Formation energy, volume per atom and density of states near the Fermi level of crystals that contain indium

This table holds calculated values of the formation energy, volume per atom and density of states near the Fermi level for 18 crystals that contain indium. The calculations were done in VASP at the PBEsol level.

```json
[
  {"crystal": "GaInTe3", "structure": "R32", "formation energy (eV/atom)": -0.15, "volume per atom (Å³)": 29.59, "DOS within 0.2 eV of the Fermi level (states/eV per atom)": 0.16},
  {"crystal": "InCu4Bi", "structure": "P-6m2", "formation energy (eV/atom)": 0.24, "volume per atom (Å³)": 16.23, "DOS within 0.2 eV of the Fermi level (states/eV per atom)": 0.32},
  {"crystal": "In3Ni2Au", "structure": "Cmmm", "formation energy (eV/atom)": -0.21, "volume per atom (Å³)": 18.40, "DOS within 0.2 eV of the Fermi level (states/eV per atom)": 0.50},
  {"crystal": "Mn3InO6", "structure": "R3", "formation energy (eV/atom)": -1.62, "volume per atom (Å³)": 10.59, "DOS within 0.2 eV of the Fermi level (states/eV per atom)": 0.32},
  {"crystal": "V6InSn", "structure": "Pm-3", "formation energy (eV/atom)": 0.01, "volume per atom (Å³)": 14.74, "DOS within 0.2 eV of the Fermi level (states/eV per atom)": 1.81},
  {"crystal": "CeIn3Cd2Rh", "structure": "P-4m2", "formation energy (eV/atom)": -0.33, "volume per atom (Å³)": 22.62, "DOS within 0.2 eV of the Fermi level (states/eV per atom)": 1.20},
  {"crystal": "Li2InCd", "structure": "Heusler", "formation energy (eV/atom)": -0.29, "volume per atom (Å³)": 17.84, "DOS within 0.2 eV of the Fermi level (states/eV per atom)": 0.28},
  {"crystal": "InTlAs2", "structure": "P4/mmm", "formation energy (eV/atom)": 0.11, "volume per atom (Å³)": 24.23, "DOS within 0.2 eV of the Fermi level (states/eV per atom)": 0.40},
  {"crystal": "AlInAu2Sb4", "structure": "P222", "formation energy (eV/atom)": 0.04, "volume per atom (Å³)": 23.37, "DOS within 0.2 eV of the Fermi level (states/eV per atom)": 0.50},
  {"crystal": "In2CO", "structure": "P-6m2", "formation energy (eV/atom)": -0.10, "volume per atom (Å³)": 15.34, "DOS within 0.2 eV of the Fermi level (states/eV per atom)": 0.13},
  {"crystal": "In3SbN2", "structure": "I-4m2", "formation energy (eV/atom)": 0.19, "volume per atom (Å³)": 20.72, "DOS within 0.2 eV of the Fermi level (states/eV per atom)": 0.31},
  {"crystal": "ZnInPt", "structure": "Imma", "formation energy (eV/atom)": -0.35, "volume per atom (Å³)": 16.78, "DOS within 0.2 eV of the Fermi level (states/eV per atom)": 0.33},
  {"crystal": "InCuAuBi", "structure": "P3m1", "formation energy (eV/atom)": -0.06, "volume per atom (Å³)": 21.39, "DOS within 0.2 eV of the Fermi level (states/eV per atom)": 0.32},
  {"crystal": "V5In", "structure": "Cmmm", "formation energy (eV/atom)": 0.05, "volume per atom (Å³)": 14.16, "DOS within 0.2 eV of the Fermi level (states/eV per atom)": 0.82},
  {"crystal": "Cs2InAuBr6", "structure": "P4/mmm", "formation energy (eV/atom)": -1.20, "volume per atom (Å³)": 32.73, "DOS within 0.2 eV of the Fermi level (states/eV per atom)": 0.09},
  {"crystal": "AlIn2Sb2N", "structure": "P3m1", "formation energy (eV/atom)": 0.07, "volume per atom (Å³)": 25.60, "DOS within 0.2 eV of the Fermi level (states/eV per atom)": 0.22},
  {"crystal": "InNiPdSn", "structure": "P3m1", "formation energy (eV/atom)": -0.01, "volume per atom (Å³)": 19.62, "DOS within 0.2 eV of the Fermi level (states/eV per atom)": 0.51},
  {"crystal": "In2GeS4", "structure": "I-4m2", "formation energy (eV/atom)": -0.39, "volume per atom (Å³)": 21.02, "DOS within 0.2 eV of the Fermi level (states/eV per atom)": 0.17}
]
```

For this set of crystals, the density of states near the Fermi level and the formation energy vary without any clear link between them. The formation energy ranges from -1.62 eV/atom for Mn3InO6 up to 0.24 eV/atom for InCu4Bi.

We should keep in mind that these results do not show whether each crystal can be made. Some are known only from calculations.